**Density, formation energy and volume per atom of crystals of space group C222**

Calculations with PBEsol, run in Quantum ESPRESSO 7.5, gave the density, formation energy and volume per atom of 10 crystals of space group C222, which are listed in the table.

```
crystal,density (g/cm³),formation energy (eV/atom),volume per atom (Å³)
ZrTiV2Si8,4.7,-0.5736,13.72
Zr2TiNbO8,4.7,-3.1604,13.19
ZrHfTi2O8,5.4,-3.3188,12.69
HfSi2GeO8,5.8,-2.5723,10.43
Mg3Cu5,5.9,-0.0107,13.73
Cs3Zr3Cu2AuN6,6.0,-0.5533,19.93
Ti2TaSi4Ge2,6.8,-0.5669,14.50
Hf3TiO8,7.5,-3.4910,13.13
HfTi2TaSi4Ge4,7.8,-0.5298,15.23
W2MoGe6,11.1,-0.0276,14.92
```

Crystals with a larger volume per atom mostly had a higher formation energy as well. The tendency did not hold for Cs3Zr3Cu2AuN6 and Mg3Cu5. Although the volume per atom of Cs3Zr3Cu2AuN6 was larger (19.93 Å³, compared with 13.73 Å³), its formation energy came out lower (-0.5533 eV/atom, compared with -0.0107 eV/atom). The formation energy ranged from -3.4910 eV/atom for Hf3TiO8 to -0.0107 eV/atom for Mg3Cu5, so these two crystals had the lowest and the highest formation energy in the set.